We calculated the ionisation energy and electron affinity of 10 films that contain phosphorus with LDA. The calculations were run in PySCF, and the results are collected in the table below. Before these calculations, the structures had been relaxed with another method, PBEsol.

| crystal | crystal structure | film | ionisation energy (eV) | electron affinity (eV) |
|---|---|---|---|---|
| GaP(110) | zinc blende | 3.8 Å | 5.7 | 3.994 |
| Al2InAsP2(11-20) | P3m1 | 6.0 Å | 5.7 | 5.255 |
| Al5As4P(100) | Imm2 | 8.0 Å | 5.7 | 4.498 |
| In2PN(100) | – | 8 Å, P at the surface | 5.6 | 4.736 |
| AlIn4P5(11-20) | R3m | 8.2 Å | 5.5 | 4.225 |
| In4AsPN2(100) | – | 8 Å, As at the surface | 5.4 | 4.560 |
| RuP4(001) | P-1 | 18.6 Å | 5.3 | 4.954 |
| In4SbPN2(100) | – | 8 Å, Sb at the surface | 5.3 | 4.296 |
| Al2InAs2P(100) | I-4m2 | 10.1 Å | 5.2 | 4.609 |
| In3As2P(110) | C222_1 | 17.1 Å | 5.0 | 4.197 |

For these crystals the electron affinity and the ionisation energy appear unrelated, at least in any way that is clear from the table.